## Calculated values: density of states near the Fermi level, net spin moment per atom and degree of spin polarisation near the Fermi level of crystals that contain copper

Calculation setup: PBEsol, code VASP. The table gives density of states near the Fermi level, net spin moment per atom and degree of spin polarisation near the Fermi level for 18 crystals that contain copper. All calculations use structures relaxed previously with PBE. Mean atomic mass is fixed by composition and is listed for reference, not as a result.

| crystal | structure | DOS within 0.2 eV of the Fermi level (states/eV per atom) | net moment per atom (μB) | degree of spin polarisation (%) | mean atomic mass (u) |
|---|---|---|---|---|---|
| Ba2CuSe3 | P-6 | 0.8 | 0.134 | 17.27 | 96 |
| Cu2Ru3 | P-3m1 | 1.5 | 0.176 | 2.65 | 86 |
| Ba2CuS3 | P-6 | 0.7 | 0.160 | 33.76 | 72 |
| FeCuSe2 | P3m1 | 1.1 | 0.930 | 36.32 | 69 |
| Co3Cu5 | P-6m2 | 1.2 | 0.616 | 74.82 | 62 |
| Co2Cu3 | R-3m | 0.9 | 0.628 | 62.63 | 62 |
| Co3NiCu2 | C2/m | 1.4 | 0.899 | 75.41 | 60 |
| Co3Cu | C2/m | 1.1 | 1.228 | 69.16 | 60 |
| Co9Cu | Amm2 | 0.8 | 1.445 | 59.90 | 59 |
| TiCoCu2 | Pmmm | 0.6 | 0.091 | 21.24 | 58 |
| CoCu3N | R3m | 0.7 | 0.106 | 16.03 | 53 |
| Al3CoCuRu | Amm2 | 0.5 | 0.065 | 7.89 | 51 |
| BaYFeCuO5 | P4mm | 0.2 | 0.497 | 11.73 | 47 |
| Al2Co2Cu | R-3m | 1.1 | 0.424 | 53.04 | 47 |
| Al2CoCu | P4/mmm | 0.4 | 0.102 | 0.35 | 44 |
| K2FeCuCl6 | P4/mmm | 0.5 | 0.440 | 52.27 | 41 |
| MgCu3O4 | P-43m | 0.9 | 0.283 | 25.63 | 35 |
| K2FeCuH6 | P4/mmm | 0.5 | 0.199 | 79.01 | 20 |

Crystals with a higher degree of spin polarisation near the Fermi level tend to have a larger net spin moment per atom as well, though not without exceptions. K2FeCuH6 and FeCuSe2 do not fit the tendency. The degree of spin polarisation near the Fermi level of K2FeCuH6 is higher (79.01 % against 36.32 %), while its net spin moment per atom is smaller (0.199 μB against 0.930 μB). The net spin moment per atom of Co9Cu is the largest in the set (1.445 μB), and that of Al3CoCuRu is the smallest (0.065 μB).